Calculations with PBEsol, performed in VASP 6.6.1, provide the degree of spin polarisation near the Fermi level, volume per atom, maximum atomic spin moment and formation energy of the 13 crystals of space group Pmm2 that contain nickel shown below.

```
crystal      degree of spin polarisation (%)  volume per atom (Å³)  max. spin moment of an atom (μB)  formation energy (eV/atom)
FeCo2Ni4Ag                                67                 11.25                             2.639                       0.119
CoNi2Cu2Rh                                58                 11.34                             1.705                       0.098
FeCoNiCu                                  56                 10.80                             2.514                       0.070
Co6NiRu                                   18                 10.74                             1.628                       0.062
FeCo2Ni4Au                                68                 11.33                             2.666                       0.042
FeCo2Ni4Cu                                65                 10.58                             2.630                       0.008
Al5Ni2AgRu                                12                 15.83                             0.348                      -0.033
ZnFeCo2Ni4                                58                 10.75                             2.655                      -0.052
MnFeNi6                                   39                 10.69                             2.949                      -0.053
Fe2CoNi3Pt2                               44                 11.93                             2.939                      -0.129
Fe2Ni3Pt3                                 54                 12.62                             3.022                      -0.137
VMnNi6                                     6                 10.73                             2.867                      -0.159
MnNiAs                                    46                 12.63                             2.919                      -0.225
```

Of the crystals listed, Fe2Ni3Pt3 has the largest maximum atomic spin moment, at 3.022 μB, and Al5Ni2AgRu has the smallest, at 0.348 μB. In most cases, a crystal with a larger maximum atomic spin moment than another has the lower formation energy of the two. Compared with Al5Ni2AgRu, FeCo2Ni4Ag has a larger maximum atomic spin moment (2.639 μB versus 0.348 μB) but a higher formation energy (0.119 eV/atom versus -0.033 eV/atom), contrary to the general pattern. The formation energy of FeCo2Ni4Ag is 0.119 eV/atom, that of ZnFeCo2Ni4 is -0.052 eV/atom, even though their maximum atomic spin moment is nearly identical (2.639 μB and 2.655 μB). In the series FeCo2Ni4Cu 2.630 μB, FeCo2Ni4Ag 2.639 μB, FeCo2Ni4Au 2.666 μB, where one element is replaced by the next one down in the same group, the maximum atomic spin moment rises at each step. A mean maximum atomic spin moment of 2.752 μB is found for the 8 crystals that contain iron, against 1.893 μB for all others in the table.